The table below lists mean nearest-neighbour distance, surface energy and minimum direct gap for 7 films with (0001) faces. All values were calculated at the PBEsol level with GPAW 26.7.0.

```
crystal         crystal structure    film  mean nearest-neighbour distance (Å)  surface energy (J/m²)  minimum direct gap (eV)
Sc2O3(0001)                 P-3m1   5.5 Å                                2.110                  0.624                     3.95
Lu2O3(0001)                 P-3m1  17.2 Å                                2.217                  0.883                     3.65
Y2O3(0001)                   R-3c  10.0 Å                                2.153                  1.543                     2.60
Te(0001)                   P3_121   5.9 Å                                3.022                  0.225                     0.98
In2S3(0001)                  R-3c  11.7 Å                                2.556                  0.196                     0.86
CaMg2Bi2(0001)              P-3m1  22.8 Å                                2.959                  0.552                     0.65
Na3P(0001)               P6_3/mmc   4.4 Å                                2.875                  0.359                     0.49
```

Sc2O3(0001) has the largest minimum direct gap in this set (3.95 eV). The smallest value is that of Na3P(0001) (0.49 eV). The mean nearest-neighbour distance and the minimum direct gap broadly move in opposite directions: a larger mean nearest-neighbour distance usually comes with a smaller minimum direct gap. Te(0001) and Na3P(0001) do not follow this tendency. Te(0001) has the larger mean nearest-neighbour distance (3.022 Å against 2.875 Å), but its minimum direct gap (0.98 eV) is larger than that of Na3P(0001) (0.49 eV). A mean minimum direct gap of 3.40 eV is found for the 3 crystals that contain oxygen, and one of 0.74 eV for the rest.